Crystals of space group P-3m1: calculated density, volume per atom and elastic constant C33

This memo reports the density, volume per atom and elastic constant C33 of 18 crystals of space group P-3m1. All values were calculated with MACE-MPA-0 using MACE.

| crystal | density (g/cm³) | volume per atom (Å³) | C33 (GPa) |
|---|---|---|---|
| LiInTl2Cl6 | 4.298 | 28.7 | 27.6 |
| Ag3IBr2 | 6.390 | 26.4 | 48.5 |
| SrSi2Pb2 | 6.451 | 28.7 | 49.7 |
| Sn3Te2S | 5.933 | 30.0 | 54.2 |
| MnZnTe2 | 6.351 | 24.5 | 71.9 |
| SrSi2Ge2 | 4.195 | 22.9 | 72.5 |
| Fe5CoTe6 | 8.335 | 18.3 | 122.3 |
| Au2PtSnO4 | 10.497 | 15.3 | 176.0 |
| Lu2GaInO6 | 7.688 | 13.6 | 195.8 |
| Al3Co | 4.134 | 14.0 | 197.4 |
| MgCu2SiS4 | 3.249 | 19.7 | 218.9 |
| Fe5Pd | 8.447 | 12.6 | 222.1 |
| Ba2SrSn3O9 | 6.632 | 14.4 | 241.0 |
| YbGdAl2O6 | 6.521 | 12.2 | 274.7 |
| Ta3Cu2 | 13.448 | 16.5 | 276.6 |
| Al2GaInO6 | 5.273 | 10.5 | 318.4 |
| MnFe2Ni9 | 8.551 | 11.2 | 380.9 |
| Ta3Nb3C2N4 | 11.187 | 11.2 | 407.8 |

At 407.8 GPa, the elastic constant C33 of Ta3Nb3C2N4 is the highest in this set. That of LiInTl2Cl6, at 27.6 GPa, is the lowest. In general, crystals with a larger volume per atom have a lower elastic constant C33, although the relation is not strict.

The tendency is not followed by Ta3Cu2 and Lu2GaInO6. Here Ta3Cu2 has the larger volume per atom, 16.5 Å³ compared with 13.6 Å³, while its elastic constant C33 of 276.6 GPa is higher than the value of 195.8 GPa for Lu2GaInO6. For the 3 crystals in the table that contain tellurium, the mean elastic constant C33 amounts to 82.8 GPa. The remaining crystals average 207.2 GPa.

It should be kept in mind that these calculations do not show whether every crystal listed can be made. Some are known only on paper.